**Table of lattice parameter b and lattice parameter a for crystals of space group Fmm2 that contain selenium**

For 7 crystals of space group Fmm2 that contain selenium, the table gives the lattice parameter b and lattice parameter a as we calculate them with PBE, using SIESTA. The mean atomic mass does not come from the calculations: it follows from the formula.

```
crystal         b (Å)  a (Å)  mean atomic mass (u)
Li3PSe2S2      8.2608  8.183                    34
Zn4Cd4TeSeS6   8.2712  8.195                    69
Mg2Zn2Te3Se    8.8983  8.835                    80
Mg2Cd2Te3Se    9.1796  9.167                    92
Mg2Hg2Te3Se    9.2411  9.216                   114
Mg2Pb2Te3Se    9.7622  9.327                   116
Na3SbSe2S2    10.9249  9.931                    52
```

The order by lattice parameter a and the order by lattice parameter b match for every crystal in the table. Going down the group in the series Mg2Zn2Te3Se 8.8983 Å, Mg2Cd2Te3Se 9.1796 Å, Mg2Hg2Te3Se 9.2411 Å, the lattice parameter b increases at every step. Of all entries, Na3SbSe2S2 shows the largest lattice parameter b (10.9249 Å) and Li3PSe2S2 the smallest lattice parameter b (8.2608 Å).